# Table of surface energy relative to the bulk and H2, electron affinity and minimum direct gap for films that contain silicon

The table lists the surface energy relative to the bulk and H2, electron affinity and minimum direct gap of 6 films that contain silicon. All values were calculated with PBE in GPAW 26.7.0.

```
crystal       crystal structure              film  surface energy against bulk and H2 (J/m²)  electron affinity (eV)  minimum direct gap (eV)
SiC(10-10)               P6_3mc   8.1 Å, H-capped                                       -0.1                    2.28                      2.7
Si3Sn(11-20)               P3m1   6.1 Å, H-capped                                        0.1                    3.14                      2.4
SiGe2Sn(110)              I-42d   4.2 Å, H-capped                                        0.3                    3.19                      2.0
SiGe2(100)                 C2/m   6.0 Å, H-capped                                        0.2                    3.14                      1.5
SiGe(11-20)                 R3m   6.0 Å, H-capped                                        0.2                    3.30                      1.5
SiGe5(010)                 Imm2  12.1 Å, H-capped                                        0.4                    3.75                      1.0
```

At one end of the electron affinity column stands SiGe5(010) with 3.75 eV. At the other end stands SiC(10-10) with 2.28 eV. There is a broad trend in the table. A higher surface energy relative to the bulk and H2 tends to go with a larger electron affinity, though not in every case. SiGe2Sn(110) and SiGe(11-20) go against this. Although SiGe2Sn(110) has the higher surface energy relative to the bulk and H2 of the two (0.3 J/m² and 0.2 J/m²), its electron affinity of 3.19 eV is smaller than the 3.30 eV of SiGe(11-20).